Crystals of space group P-62m: bulk modulus, Young's modulus, maximum zone-centre phonon frequency without LO shift and elastic constant C11

In the following table, 8 crystals of space group P-62m are compared by their bulk modulus, Young's modulus, maximum zone-centre phonon frequency without LO shift and elastic constant C11. These values come from calculations with MACE-MPA-0 in MACE 0.3.16.

```
crystal   bulk modulus (GPa)  Young's modulus (GPa)  max. phonon at Γ, no LO shift (cm⁻¹)  C11 (GPa)
InAg5                  70.13                   60.6                                 138.9      100.8
ScAgSi                 98.52                  154.5                                 299.0      172.0
FeNiSb                113.54                   63.3                                 259.7      159.5
Ni6Sn2B               145.21                  105.8                                 493.8      192.5
Fe6Ge2C               164.09                  180.9                                 465.6      243.5
NbPdSi                193.17                  202.1                                 336.9      264.0
Ni6Si2Ge              193.20                  201.1                                 371.2      314.7
HfMnB                 228.94                  319.9                                 525.4      408.9
```

When the crystals are compared, those with a higher maximum zone-centre phonon frequency without LO shift usually also show a higher elastic constant C11, though there may be exceptions. Ni6Sn2B departs from this tendency: its maximum zone-centre phonon frequency without LO shift is higher than that of NbPdSi (493.8 cm⁻¹ against 336.9 cm⁻¹), yet its elastic constant C11 is lower (192.5 GPa against 264.0 GPa). The maximum zone-centre phonon frequency without LO shift ranges from 138.9 cm⁻¹ for InAg5 up to 525.4 cm⁻¹ for HfMnB.